This table covers 20 crystals that contain aluminium. Their density and volume per atom were obtained from calculations with PBE in the unnamed plane-wave code. Unlike the other columns, the mean atomic mass derives from the formula rather than from the calculations.

| crystal | structure | density (g/cm³) | mean atomic mass (u) | volume per atom (Å³) |
|---|---|---|---|---|
| Sc4Al | I4/m | 3.1 | 41.36 | 22.5 |
| ZrAl3Si3 | Pm-3m | 2.9 | 36.63 | 20.9 |
| AlO2 | Pmmm | 2.1 | 19.66 | 15.4 |
| AlCu6 | P4/mmm | 7.3 | 58.32 | 13.3 |
| Al6NiPd5 | P4/mmm | 7.3 | 62.72 | 14.2 |
| Al2Si | P4_2/mmc | 2.3 | 27.35 | 20.0 |
| Al2H5 | P-6m2 | 1.2 | 8.43 | 11.5 |
| BeAl3 | P-6m2 | 2.5 | 22.49 | 14.8 |
| GaAlAs2 | P-4m2 | 4.3 | 61.64 | 23.6 |
| AlB2 | P6/mmm | 3.1 | 16.20 | 8.6 |
| Al4BSbP2 | I-42m | 3.0 | 37.81 | 20.9 |
| Al3Ga3N2 | P4/mmm | 3.4 | 39.77 | 19.5 |
| Al5N | R3m | 2.3 | 24.82 | 18.2 |
| Al2Pt | P4/mbm | 8.2 | 83.01 | 16.8 |
| AlIn | P6/mmm | 5.0 | 70.90 | 23.5 |
| AlH3 | P4/mbm | 1.3 | 7.50 | 9.5 |
| Lu2AlN3 | P6/mmm | 8.1 | 69.82 | 14.2 |
| Al4CoNi3 | P4/mmm | 5.9 | 42.87 | 12.0 |
| AlSi2B | P-6m2 | 2.9 | 23.49 | 13.5 |
| Al3SiSe | P3m1 | 3.1 | 37.60 | 20.3 |

Among the crystals listed, Al2Pt has the highest density, at 8.2 g/cm³, and Al2H5 the lowest density, at 1.2 g/cm³. The density and the mean atomic mass tend to rise together in this table.

AlB2 has a higher density than Al2Si (3.1 g/cm³ against 2.3 g/cm³), yet its mean atomic mass is lower, at 16.20 u against 27.35 u. Although its atoms are heavier, Al2Si is the less dense of the two because they take up more room, with a volume per atom of 20.0 Å³ against 8.6 Å³ for AlB2. AlCu6 is a further exception when compared with AlIn. Its density is higher, 7.3 g/cm³ versus 5.0 g/cm³, but its mean atomic mass is lower, 58.32 u versus 70.90 u. Density is mean atomic mass divided by volume per atom, so the larger volume per atom of AlIn, 23.5 Å³ against 13.3 Å³ for AlCu6, makes it the less dense of the two despite its heavier atoms.